The table below lists the defect formation energy and density of states near the Fermi level of 10 oxygen interstitials in crystals that contain arsenic, as calculated with PBEsol in VASP.

```
crystal,crystal structure,defect,defect formation energy (eV),DOS within 0.4 eV of the Fermi level (states/eV per atom)
CeAs,rock salt,"O interstitial, cell of 33 atoms",-3.47,3.9
HfMoAs2,Imm2,"O interstitial, cell of 37 atoms",-2.41,0.3
CaHfAs2,R-3m,"O interstitial, −0.5% biaxial strain in the (0001) plane, cell of 29 atoms",-2.04,0.2
In4AsP3,R-3m,"O interstitial, cell of 33 atoms",-1.96,0.4
Ga5Sb4As,R3m,"O interstitial, cell of 31 atoms",-1.63,0.0
InBAs2,P3m1,"O interstitial, cell of 37 atoms",-1.47,0.2
TaSiAs,P4/nmm,"O interstitial, cell of 25 atoms",-0.18,0.3
InMo6As,Pm-3,"O interstitial, cell of 33 atoms",0.84,0.6
Ag3AsO4,P-43n,"O interstitial, cell of 33 atoms",1.15,0.4
Sr2CuAsO6,Fm-3m,"O interstitial, cell of 41 atoms",2.80,0.4
```

Among the crystals listed, the O interstitial in Sr2CuAsO6 has the highest defect formation energy, at 2.80 eV, and the O interstitial in CeAs the lowest, at -3.47 eV. Comparing the defect formation energy with the density of states near the Fermi level across the table reveals no evident trend. The defects are neutral, and their energies refer to atoms exchanged with the pure elements.